VASP was used with r2SCAN to calculate the longitudinal speed of sound, c-axis phonon-limited hole mobility at 300 K, elastic constant C44 and c-axis phonon-limited electron mobility at 300 K of the 9 crystals of space group I-4m2 tabulated below. For the mobility, the bands were fitted to HSE06 in VASP, and the electron–phonon couplings come from a GGA in Quantum ESPRESSO.

```
crystal   longitudinal speed of sound (km/s)  c-axis phonon-limited hole mobility at 300 K (cm²/(V s))  C44 (GPa)  c-axis phonon-limited electron mobility at 300 K (cm²/(V s))
Al2BAsP2                                7.67                                                       379      70.07                                                         91.24
AlGa2P3                                 6.76                                                       178      67.09                                                        341.90
Al3AsP2                                 7.33                                                       134      64.37                                                        527.69
Al2GaP3                                 7.37                                                       138      63.07                                                        490.68
Al2GaAs3                                5.69                                                       245      61.21                                                        388.31
Al3As2P                                 6.63                                                       169      61.13                                                        510.59
AlGa2As3                                5.35                                                       310      57.97                                                       4707.05
In3AsP2                                 4.65                                                       202      43.37                                                       6094.84
AlGa2Sb3                                4.44                                                       744      41.85                                                      12121.38
```

At 7.67 km/s, the longitudinal speed of sound of Al2BAsP2 is the highest in the table, whereas that of AlGa2Sb3, at 4.44 km/s, is the lowest. Sorting the table by elastic constant C44 shows that the longitudinal speed of sound is mostly higher where the elastic constant C44 is higher, though not in every case. The trend does not hold for AlGa2P3 and Al2GaP3. Although AlGa2P3 has the higher elastic constant C44 of the two (67.09 GPa versus 63.07 GPa), its longitudinal speed of sound of 6.76 km/s is lower than that of Al2GaP3 (7.37 km/s). Moving down the group in the series AlGa2P3 6.76 km/s, AlGa2As3 5.35 km/s, AlGa2Sb3 4.44 km/s, the longitudinal speed of sound goes down with each step.